# Data brief on crystals of three elements: longitudinal speed of sound, minimum optical phonon frequency and density

This brief covers 8 crystals of three elements. The longitudinal speed of sound, minimum optical phonon frequency and density in the table come from my SevenNet-0 calculations in SevenNet. The column for mean atomic mass is derived from each formula, not computed.

```json
[
  {"crystal": "V2W3C5 (P-6m2)", "longitudinal speed of sound (km/s)": 6.3, "mean atomic mass (u)": 71, "min. optical phonon at Γ (cm⁻¹)": 56.83, "density (g/cm³)": 11.79},
  {"crystal": "FeNi6Pt (P4/mmm)", "longitudinal speed of sound (km/s)": 5.2, "mean atomic mass (u)": 75, "min. optical phonon at Γ (cm⁻¹)": 102.80, "density (g/cm³)": 10.84},
  {"crystal": "Hf2TiC3 (I4/mmm)", "longitudinal speed of sound (km/s)": 6.7, "mean atomic mass (u)": 73, "min. optical phonon at Γ (cm⁻¹)": 112.01, "density (g/cm³)": 10.27},
  {"crystal": "NiCuRu (P3m1)", "longitudinal speed of sound (km/s)": 4.8, "mean atomic mass (u)": 74, "min. optical phonon at Γ (cm⁻¹)": 99.48, "density (g/cm³)": 10.04},
  {"crystal": "TaNbP2 (Pmm2)", "longitudinal speed of sound (km/s)": 5.8, "mean atomic mass (u)": 84, "min. optical phonon at Γ (cm⁻¹)": 63.40, "density (g/cm³)": 8.67},
  {"crystal": "Hf2Sb2O7 (Fd-3m)", "longitudinal speed of sound (km/s)": 5.7, "mean atomic mass (u)": 65, "min. optical phonon at Γ (cm⁻¹)": -233.64, "density (g/cm³)": 7.91},
  {"crystal": "Cd2TeSe (P3m1)", "longitudinal speed of sound (km/s)": 3.0, "mean atomic mass (u)": 108, "min. optical phonon at Γ (cm⁻¹)": 32.87, "density (g/cm³)": 5.40},
  {"crystal": "Al2SeS (Pmn2_1)", "longitudinal speed of sound (km/s)": 3.5, "mean atomic mass (u)": 41, "min. optical phonon at Γ (cm⁻¹)": 48.42, "density (g/cm³)": 2.73}
]
```

The longitudinal speed of sound and the density tend to rise together in this table. Compare TaNbP2 with FeNi6Pt: TaNbP2 has the higher longitudinal speed of sound (5.8 km/s versus 5.2 km/s), but a density (8.67 g/cm³) that is lower than that of FeNi6Pt (10.84 g/cm³). The highest longitudinal speed of sound in the table belongs to Hf2TiC3, at 6.7 km/s, and the lowest to Cd2TeSe, at 3.0 km/s.

Reading the table: frequencies below zero stand for imaginary modes, and a structure with such a mode is not stable in this form.